For 9 crystals that contain niobium, we calculated the minimum optical phonon frequency, shear modulus and transverse speed of sound using PBEsol as implemented in VASP, and the results are collected here.

| crystal | min. optical phonon at Γ (cm⁻¹) | shear modulus (GPa) | transverse speed of sound (km/s) |
|---|---|---|---|
| NbRuBi (half-Heusler) | 163 | 52.8 | 2.19 |
| Li2NbBiO6 (R3) | 121 | 28.8 | 2.23 |
| NbFeBi (half-Heusler) | 182 | 62.1 | 2.38 |
| LaNbO4 (C2/c) | 112 | 54.8 | 3.01 |
| Nb2RuC (P6_3/mmc) | 52 | 87.0 | 3.08 |
| NbMo2 (Fmmm) | 150 | 104.0 | 3.25 |
| Ta5NbN6 (P-62m) | 149 | 194.9 | 3.81 |
| Ti2NbGe6 (C222) | 98 | 108.8 | 3.84 |
| ZrNbCN (P3m1) | 192 | 162.2 | 4.60 |

Crystals with a higher shear modulus tend to have a higher transverse speed of sound as well. For NbRuBi and Li2NbBiO6 the pattern is reversed: NbRuBi leads in shear modulus (52.8 GPa against 28.8 GPa), yet its transverse speed of sound is lower (2.19 km/s against 2.23 km/s). Among these crystals, Ta5NbN6 has the highest shear modulus (194.9 GPa) and Li2NbBiO6 the lowest (28.8 GPa).